The table lists distance to the site's neighbours and change in volume per atom for 11 point defects in crystals that contain scandium, calculated with r2SCAN in the unnamed plane-wave code.

```json
[
  {"crystal": "NaScBi2Sb2", "crystal structure": "Amm2", "defect": "10% Pb", "mean distance to neighbours (Å)": 3.412, "change in volume (%)": 1.23},
  {"crystal": "Sc4Zn2CuIr", "crystal structure": "R-3m", "defect": "Y-doped, cell of 32 atoms", "mean distance to neighbours (Å)": 2.929, "change in volume (%)": 1.42},
  {"crystal": "ScIn3S6", "crystal structure": "R3", "defect": "Sb-doped, cell of 30 atoms", "mean distance to neighbours (Å)": 2.893, "change in volume (%)": 2.84},
  {"crystal": "ScTe", "crystal structure": "NiAs type", "defect": "12.5% S, +1% biaxial strain in the (0001) plane", "mean distance to neighbours (Å)": 2.664, "change in volume (%)": -2.64},
  {"crystal": "Y6ScGaN8", "crystal structure": "C2/m", "defect": "12.5% O", "mean distance to neighbours (Å)": 2.535, "change in volume (%)": 1.54},
  {"crystal": "ScZrAgS4", "crystal structure": "Imma", "defect": "O-doped, cell of 28 atoms", "mean distance to neighbours (Å)": 2.298, "change in volume (%)": -2.29},
  {"crystal": "Sc3InN", "crystal structure": "Pm-3m", "defect": "C-doped, cell of 40 atoms", "mean distance to neighbours (Å)": 2.243, "change in volume (%)": 0.73},
  {"crystal": "YScTa2O8", "crystal structure": "P2", "defect": "Zr-doped, cell of 48 atoms", "mean distance to neighbours (Å)": 2.153, "change in volume (%)": -0.42},
  {"crystal": "ScAlN2", "crystal structure": "P-3m1", "defect": "Ti-doped, cell of 48 atoms", "mean distance to neighbours (Å)": 2.124, "change in volume (%)": -0.94},
  {"crystal": "ScTaO4", "crystal structure": "P2/c", "defect": "25% Hf", "mean distance to neighbours (Å)": 2.087, "change in volume (%)": 1.66},
  {"crystal": "Sc3Zn2InO8", "crystal structure": "Cm", "defect": "Zr-doped, cell of 28 atoms", "mean distance to neighbours (Å)": 2.030, "change in volume (%)": 1.39}
]
```

Sorting the crystals by distance to the site's neighbours does not bring any clear order into their changes in volume per atom. Of the crystals in the table, 3 contain indium. Their mean change in volume per atom is 1.65 %, against -0.06 % for the others. For Ti-doped ScAlN2 and ScTaO4 with 25% Hf, the distance to the site's neighbours is nearly equal (2.124 Å against 2.087 Å), whereas the change in volume per atom differs markedly (-0.94 % against 1.66 %). The change in volume per atom ranges from -2.64 % for ScTe with 12.5% S to 2.84 % for Sb-doped ScIn3S6.